### Computed volume per atom, longitudinal speed of sound, Poisson's ratio and shear modulus for crystals of four elements

This table collects the volume per atom, longitudinal speed of sound, Poisson's ratio and shear modulus of 9 crystals of four elements. Each value was calculated in VASP with PBEsol.

```
crystal               volume per atom (Å³)  longitudinal speed of sound (km/s)  Poisson's ratio  shear modulus (GPa)
Cs2SnBr2Cl4 (I4/mmm)                 32.28                                 2.2            0.264                 6.22
BiSbTe2S (Pm)                        30.54                                 2.8            0.239                17.60
LiHgAs3O6 (R3)                       18.95                                 3.0            0.291                11.04
MgZn2BeTe4 (P3m1)                    27.74                                 3.9            0.309                20.80
Y4TeSeO4 (Cmmm)                      17.92                                 4.9            0.306                39.48
ScIn2Cu3O6 (P-3m1)                   13.32                                 5.7            0.369                39.82
Zr3Al3Cu2Pd (P-62m)                  16.60                                 6.0            0.275                72.66
Li2TaSbO6 (R3)                       10.44                                 6.6            0.206               104.80
AlInB2O6 (R-3)                        9.15                                 8.3            0.276                99.94
```

The volume per atom and the longitudinal speed of sound tend to move in opposite directions: where the volume per atom is larger, the longitudinal speed of sound is mostly lower. The comparison of MgZn2BeTe4 with LiHgAs3O6 departs from the trend: the volume per atom is 27.74 Å³ for MgZn2BeTe4 and 18.95 Å³ for LiHgAs3O6, but the longitudinal speed of sound is 3.9 km/s and 3.0 km/s, so MgZn2BeTe4 has the higher value. Of the crystals in the table, 5 contain oxygen. Their mean volume per atom is 13.96 Å³, against 26.79 Å³ for the others. Among these crystals, Cs2SnBr2Cl4 has the largest volume per atom, at 32.28 Å³, and AlInB2O6 the smallest, at 9.15 Å³.